The table below lists the outward shift of the neighbours, maximum shift of a host atom and density of states near the Fermi level of 11 selenium vacancies, as calculated with r2SCAN+D3(BJ) in VASP 6.6.1.

```
crystal     crystal structure                                                defect  mean outward shift of neighbours (Å)  max. shift of a host atom (Å)  DOS within 0.4 eV of the Fermi level (states/eV per atom)
NbMoSe4                 P-6m2           Se vacancy (next to 3 Mo), cell of 23 atoms                                 −0.02                           0.06                                                      0.451
Ta2Se                  P4/nmm                          Se vacancy, cell of 23 atoms                                 −0.04                           0.08                                                      0.516
Mo2Te3Se               P2_1/m                          Se vacancy, cell of 23 atoms                                 −0.03                           0.16                                                      0.366
Hf3Te3Se2S               P3m1            Se vacancy (site 1 of 2), cell of 35 atoms                                  0.02                           0.03                                                      0.278
Hf2TiSe6                 C2/m  Se vacancy (next to 1 Hf and 2 Ti), cell of 26 atoms                                  0.36                           0.39                                                      0.365
TiSn2Se6                 C2/m           Se vacancy (next to 3 Sn), cell of 26 atoms                                  0.26                           0.35                                                      0.272
TaSnSe4                  P2/m  Se vacancy (next to 2 Sn and 1 Ta), cell of 23 atoms                                  0.06                           0.51                                                      0.257
Zr2HfTaSe8               P2/m  Se vacancy (next to 2 Hf and 1 Zr), cell of 23 atoms                                  0.01                           0.06                                                      0.458
NbW3Se8                  Pmm2            Se vacancy (site 2 of 4), cell of 23 atoms                                 −0.19                           0.26                                                      0.180
Hf2TeSe2S                P3m1            Se vacancy (site 1 of 2), cell of 23 atoms                                 −0.01                           0.03                                                      0.282
HfTiSe2S2                P2/m                          Se vacancy, cell of 23 atoms                                  0.32                           0.35                                                      0.485
```

At the extremes of the table are the Se vacancy in Ta2Se, whose density of states near the Fermi level of 0.516 states/eV per atom is the highest density of states near the Fermi level listed, and the Se vacancy in NbW3Se8, whose density of states near the Fermi level of 0.180 states/eV per atom is the lowest density of states near the Fermi level. In these data, knowledge of the density of states near the Fermi level gives little indication of the maximum shift of a host atom.